Set: 15 crystals of space group C2. Quantities: volume per atom, longitudinal speed of sound and shear modulus. Source: SevenNet-l3i5 calculations in SevenNet. Mean atomic mass comes from the formula, not from the calculations.

```
crystal      volume per atom (Å³)  longitudinal speed of sound (km/s)  mean atomic mass (u)  shear modulus (GPa)
Ga2In3Sb5                  33.706                               3.144                   109                14.44
Ga2In3As5                  27.229                               4.053                    86                25.21
TaNb5Al4Mo6                16.503                               5.805                    83                73.41
TaNbCN                     11.382                               6.807                    75               139.24
Zn4Si3GeAs8                22.796                               4.324                    64                20.78
LuYTa2O8                   12.320                               5.353                    63                68.41
RbK3Ta4O12                 16.561                               4.330                    56                27.49
LaLuNb2O8                  13.223                               5.214                    52                42.86
YTiTa2O8                   11.919                               4.992                    52                46.78
Na2TaNbO6                  14.080                               4.526                    42                24.69
LaScNb2O8                  12.841                               5.712                    41                34.54
Sc2TaNbO8                  11.402                               5.923                    41                51.10
MgZn3Ge4O12                12.311                               4.768                    35                34.30
TiGe2O6                    16.348                               3.738                    32                17.93
ScInSi2O7                  12.140                               7.638                    30                63.90
```

Of all entries, TaNbCN shows the highest shear modulus, 139.24 GPa. At the other end is Ga2In3Sb5, with 14.44 GPa. A higher longitudinal speed of sound usually goes with a higher shear modulus in this table. LaScNb2O8 goes against this. Its longitudinal speed of sound is higher than that of YTiTa2O8 (5.712 km/s against 4.992 km/s). Yet its shear modulus is lower (34.54 GPa against 46.78 GPa). Likewise, Sc2TaNbO8 does not follow the tendency when set against LuYTa2O8. Its longitudinal speed of sound is 5.923 km/s, while LuYTa2O8 has 5.353 km/s. So Sc2TaNbO8 has the higher longitudinal speed of sound. Its shear modulus of 51.10 GPa is still lower than the 68.41 GPa of LuYTa2O8.